**Crystals that contain tin: volumes per atom**

This page collects 11 crystals that contain tin together with their volumes per atom, which we calculated with PET-OMat-S using UPET. Note on the columns: the mean atomic mass follows from the formula alone and does not depend on the calculations.

| crystal | structure | volume per atom (Å³) | mean atomic mass (u) |
|---|---|---|---|
| CdSn2Te2Se | P2_1/m | 29.9 | 114.00 |
| ZnSn2Te2Se | P3m1 | 29.8 | 106.16 |
| ZnSn2Pb3S6 | P4mm | 25.3 | 93.06 |
| Cd4SnSe3S2 | R-3m | 23.4 | 86.94 |
| CaMg2Sn2S5 | I4/mmm | 22.2 | 48.64 |
| CuAg2Sn | P2_1/m | 17.9 | 99.50 |
| BaSrHfSnO6 | F-43m | 14.4 | 61.81 |
| MgZnGeSnN4 | P1 | 13.0 | 42.13 |
| Mn4Sn2CN | P-3m1 | 12.6 | 60.40 |
| Zn4SiSnO8 | F-43m | 11.1 | 38.31 |
| GeSnC12 | R3m | 8.0 | 23.96 |

- Looking at the volume per atom, the values span from 8.0 Å³ for GeSnC12 to 29.9 Å³ for CdSn2Te2Se.
- There is a general tendency for the mean atomic mass to be higher in crystals whose volume per atom is larger, with some exceptions.
- The tendency does not hold for Cd4SnSe3S2 and CuAg2Sn. Although the volume per atom of Cd4SnSe3S2 is larger (23.4 Å³ against 17.9 Å³), its mean atomic mass is lower than that of CuAg2Sn (86.94 u against 99.50 u).
- CaMg2Sn2S5 and BaSrHfSnO6 also go against the tendency. The volume per atom of CaMg2Sn2S5 is larger at 22.2 Å³, compared with 14.4 Å³ for BaSrHfSnO6, but its mean atomic mass is lower, 48.64 u against 61.81 u.